Results for crystals that contain sulfur: band gaps

The table below lists the band gaps of 10 crystals that contain sulfur, calculated with r2SCAN in VASP. Structural relaxation was done beforehand, with PBE+D3(BJ). The mean atomic mass is not a result of the calculations. It follows directly from the chemical formula. Whether all of these crystals can be made is not something this type of calculation can answer, and some exist only on paper.

```
crystal     structure  band gap (eV)  mean atomic mass (u)
HfTi4Se5S5       P3m1            0.0                    62
GeS2            I-42d            2.5                    46
TaMoS4          P-6m2            0.0                    68
VReTeS3          P3m1            0.0                    77
Ti2TeS3          P3m1            0.0                    53
W3MoSe6S2          Pm            0.9                    99
Sn4SeS7            Cm            1.4                    65
Sb4Se3SI4          Pm            1.6                   105
W3MoS8             Pm            0.0                    75
PtSn3Se3S5         Pm            0.6                    79
```

Knowing the band gap of a crystal in this table tells us little about its mean atomic mass.